## Ionisation energy and band gap of films that contain caesium

For 6 films that contain caesium, the table gives the ionisation energy and band gap. These are calculated values, obtained with r2SCAN in GPAW. The crystal structures used here had been relaxed beforehand with PBE.

```
crystal        crystal structure                    film  ionisation energy (eV)  band gap (eV)
CsAlBr4(100)                Pnma                  12.6 Å                     7.1          5.085
CsI(110)               CsCl type                  13.2 Å                     5.2          4.069
CsGaS2(001)                 C2/c                  16.6 Å                     5.5          3.102
CsInI2(10-10)              P-3m1                  13.4 Å                     5.3          2.828
CsH(110)               CsCl type                  10.9 Å                     3.0          2.600
CsRbS(111)                     –  9 Å, Cs at the surface                     2.5          1.967
```

If we compare two crystals, the one with the larger band gap will in most cases also have the higher ionisation energy. CsI(110) and CsGaS2(001) go against the tendency. Although the band gap of CsI(110) is larger (4.069 eV versus 3.102 eV), its ionisation energy is lower than that of CsGaS2(001) (5.2 eV versus 5.5 eV). The ionisation energy is highest for CsAlBr4(100), at 7.1 eV, and lowest for CsRbS(111), at 2.5 eV.